Calculated values (SevenNet-0, SevenNet) of the surface energy and mean nearest-neighbour distance for 11 films with (100) faces follow.

```
crystal         crystal structure    film  surface energy (J/m²)  mean nearest-neighbour distance (Å)
FeCo(100)                    Cmmm   9.9 Å                    2.7                               2.4443
Hf5NbN6(100)                 C2/m  14.2 Å                    2.2                               2.1807
Ti5WC6(100)                  C2/m   6.4 Å                    2.0                               2.1076
Ni3Pt(100)                   C2/m   8.5 Å                    1.7                               2.4831
HfTiN(100)                   Cmmm   3.5 Å                    1.7                               2.1290
NiPtSi2(100)               Pmn2_1   5.3 Å                    1.1                               2.3179
CaRuO3(100)                  Pnma   8.3 Å                    1.0                               2.0231
Sr2HfSnO6(100)               I4/m   5.7 Å                    0.9                               2.1008
Ti2NbN3(100)                 C2/m   6.5 Å                    0.9                               2.0737
ZrTiO4(100)                  C2/m  18.2 Å                    0.8                               1.9306
AlGaO3(100)                  C2/m   5.9 Å                    0.4                               1.8251
```

As a rule, a higher surface energy goes with a larger mean nearest-neighbour distance, though not in every case. An exception: Ti5WC6(100), with surface energy 2.0 J/m², has a mean nearest-neighbour distance of 2.1076 Å, while NiPtSi2(100), with surface energy 1.1 J/m², has 2.3179 Å. So Ti5WC6(100) has the higher surface energy, but its mean nearest-neighbour distance is smaller. Hf5NbN6(100) has a higher surface energy than Ni3Pt(100) (2.2 J/m² against 1.7 J/m²), yet a smaller mean nearest-neighbour distance (2.1807 Å against 2.4831 Å). This pair is a further exception. The highest surface energy in the table belongs to FeCo(100) (2.7 J/m²), the lowest to AlGaO3(100) (0.4 J/m²).